Mean nearest-neighbour distance and surface energy across films that contain sulfur

For 10 films that contain sulfur I calculated the mean nearest-neighbour distance and surface energy with PET-MAD-S 1.6, using UPET, and collected the results in the table below.

<table>
<tr><th>crystal</th><th>crystal structure</th><th>film</th><th>mean nearest-neighbour distance (Å)</th><th>surface energy (J/m²)</th></tr>
<tr><td>Hg3TeS2(11-20)</td><td>P3m1</td><td>4.4 Å</td><td>2.53</td><td>0.140</td></tr>
<tr><td>HfTiS4(010)</td><td>Cmmm</td><td>8.4 Å</td><td>2.36</td><td>0.211</td></tr>
<tr><td>HgS(110)</td><td>zinc blende</td><td>10.4 Å</td><td>2.52</td><td>0.245</td></tr>
<tr><td>CdPbSeS(11-20)</td><td>P3m1</td><td>4.1 Å</td><td>2.69</td><td>0.310</td></tr>
<tr><td>TiSnS4(110)</td><td>Imma</td><td>5.0 Å</td><td>2.35</td><td>0.391</td></tr>
<tr><td>ZnCdSeS(11-20)</td><td>R3m</td><td>6.1 Å</td><td>2.36</td><td>0.473</td></tr>
<tr><td>Pb3TeSeS(11-20)</td><td>P3m1</td><td>6.6 Å</td><td>2.78</td><td>0.483</td></tr>
<tr><td>CdS(110)</td><td>zinc blende</td><td>6.2 Å</td><td>2.48</td><td>0.499</td></tr>
<tr><td>CoSbS(001)</td><td>Pbca</td><td>17.3 Å</td><td>2.30</td><td>0.909</td></tr>
<tr><td>Ta4SeS(110)</td><td>P4mm</td><td>9.4 Å</td><td>2.59</td><td>1.529</td></tr>
</table>

If you sort by surface energy, Ta4SeS(110) comes out on top with 1.529 J/m² and Hg3TeS2(11-20) at the bottom with 0.140 J/m². If you compare the surface energy column with the mean nearest-neighbour distance column, there is no clear pattern between them in this set.